For 6 crystals that contain aluminium we compute the effective hole mass and elastic constant C11 with PBE+D3(BJ) in Quantum ESPRESSO 7.5. The table gives the values.

```
crystal  structure  hole mass (mₑ)  C11 (GPa)
Al2SeS       P-6m2            0.51      103.4
AlGaSeS       P3m1            0.41      101.6
Al2SeS         R3m            0.51      102.8
Al4SeS3       P3m1            0.56      107.0
AlBAsN       P-6m2            0.16      400.4
Al2TeSe        R3m            0.34       82.0
```

For these crystals, knowing the elastic constant C11 tells us little about the effective hole mass. The elastic constant C11 is highest for AlBAsN, at 400.4 GPa, and lowest for Al2TeSe, at 82.0 GPa.